# Calculated formation energy, volume per atom and maximum zone-centre phonon frequency without LO shift for crystals that contain antimony

This table covers 10 crystals that contain antimony. For each crystal it gives formation energy, volume per atom and maximum zone-centre phonon frequency without LO shift. The values come from PBE calculations run in VASP 6.6.1.

<table>
<tr><th>crystal</th><th>formation energy (eV/atom)</th><th>volume per atom (Å³)</th><th>max. phonon at Γ, no LO shift (cm⁻¹)</th></tr>
<tr><td>Al2B3Sb5 (C2)</td><td>0.2722</td><td>22.632</td><td>534.96</td></tr>
<tr><td>AlSb2As3 (I-4m2)</td><td>0.0770</td><td>29.368</td><td>324.00</td></tr>
<tr><td>Li2PbSbN (P4/mmm)</td><td>0.0171</td><td>18.293</td><td>347.12</td></tr>
<tr><td>Sb7As (R3m)</td><td>0.0144</td><td>30.963</td><td>170.70</td></tr>
<tr><td>AlSb3As4 (Pmm2)</td><td>−0.0139</td><td>25.303</td><td>283.81</td></tr>
<tr><td>GaIn4Sb5 (Cm)</td><td>−0.1254</td><td>35.160</td><td>187.32</td></tr>
<tr><td>GaAlSb2 (Pmc2_1)</td><td>−0.1442</td><td>30.102</td><td>308.51</td></tr>
<tr><td>In4SbAsP2 (R3m)</td><td>−0.1663</td><td>29.635</td><td>296.92</td></tr>
<tr><td>In3SbAs2 (I-4m2)</td><td>−0.1833</td><td>31.855</td><td>193.45</td></tr>
<tr><td>Al4SbAsP2 (Cm)</td><td>−0.4244</td><td>23.650</td><td>412.28</td></tr>
</table>

The largest volume per atom in the table is that of GaIn4Sb5, 35.160 Å³. The smallest is that of Li2PbSbN, 18.293 Å³. The maximum zone-centre phonon frequency without LO shift and the volume per atom mostly move in opposite directions. Where the maximum zone-centre phonon frequency without LO shift is higher, the volume per atom is usually smaller. GaAlSb2 and AlSb3As4 are an example of an exception. Although the maximum zone-centre phonon frequency without LO shift of GaAlSb2 is higher, at 308.51 cm⁻¹ against 283.81 cm⁻¹, its volume per atom is larger, at 30.102 Å³ against 25.303 Å³. Consider the 3 crystals that contain indium. Their volume per atom averages 32.217 Å³. The remaining crystals average 25.759 Å³.